## Computed work function and density of states near the Fermi level in films with (110) faces that contain nickel

I ran PBEsol calculations in Quantum ESPRESSO for 11 films with (110) faces that contain nickel. The table gives the resulting work function and density of states near the Fermi level for each of them.

| crystal | crystal structure | film | work function (eV) | DOS within 0.2 eV of the Fermi level (states/eV per atom) |
|---|---|---|---|---|
| Ti3Co2NiSi3(110) | Amm2 | 6.9 Å | 4.20 | 0.851 |
| Al4Ni3(110) | C2/m | 3.6 Å | 4.36 | 0.634 |
| Al4Ni(110) | I4/m | 17.3 Å | 4.41 | 0.480 |
| Ni3Sn2Sb2(110) | C2/m | 11.4 Å | 4.50 | 0.480 |
| NiGe(110) | Pnma | 7.2 Å | 4.53 | 0.553 |
| Fe2Ni(110) | I4/mmm | 8.6 Å | 4.58 | 0.984 |
| NiH(110) | rock salt | 11.7 Å | 4.58 | 0.537 |
| MnFe3NiPt(110) | P4mm | 5.4 Å | 4.78 | 1.114 |
| NiPdSi2(110) | P4mm | 9.1 Å | 4.83 | 0.255 |
| AlNi(110) | – | 14 Å, Al at the surface | 4.85 | 0.498 |
| CoNiW2(110) | Pmmm | 4.3 Å | 4.96 | 1.238 |

The work function ranges from 4.20 eV for Ti3Co2NiSi3(110) up to 4.96 eV for CoNiW2(110). In this table, work function and density of states near the Fermi level are not related in any clear way.